This table contains density of states near the Fermi level, degree of spin polarisation near the Fermi level and net spin moment per atom of 9 crystals that contain nickel. The values come from LDA calculations run in FLEUR MaX-R8.1. Structures used here come from an earlier relaxation with PBE. Mean atomic masses are derived from the formulas, not from the calculations.

```
crystal,structure,DOS within 0.2 eV of the Fermi level (states/eV per atom),degree of spin polarisation (%),mean atomic mass (u),net moment per atom (μB)
Ni7Pd,Pmmm,1.783,79,64.66,0.6
Ni5Pt,Pmmm,1.752,72,81.42,0.6
Ni2Pt,C2/m,1.730,66,104.16,0.6
Ni3Pt,Cu3Au type,1.760,62,92.79,0.6
Ni3Au,Fm-3m,1.611,58,93.26,0.3
CoNiSi,half-Heusler,1.551,58,48.57,0.4
Co2NiPdPt2,C2/m,1.162,55,112.19,0.9
FeCo2Ni,P3m1,1.022,44,58.10,1.5
CoNiCuSn,P2_1/m,1.023,44,74.97,0.3
```

Where the density of states near the Fermi level is higher, the degree of spin polarisation near the Fermi level is usually higher too. Ni3Pt and Ni5Pt do not follow this tendency. Ni3Pt has the higher density of states near the Fermi level (1.760 states/eV per atom against 1.752 states/eV per atom), but its degree of spin polarisation near the Fermi level is lower (62 % against 72 %). Of all entries, Ni7Pd shows the highest density of states near the Fermi level (1.783 states/eV per atom) and FeCo2Ni the lowest (1.022 states/eV per atom).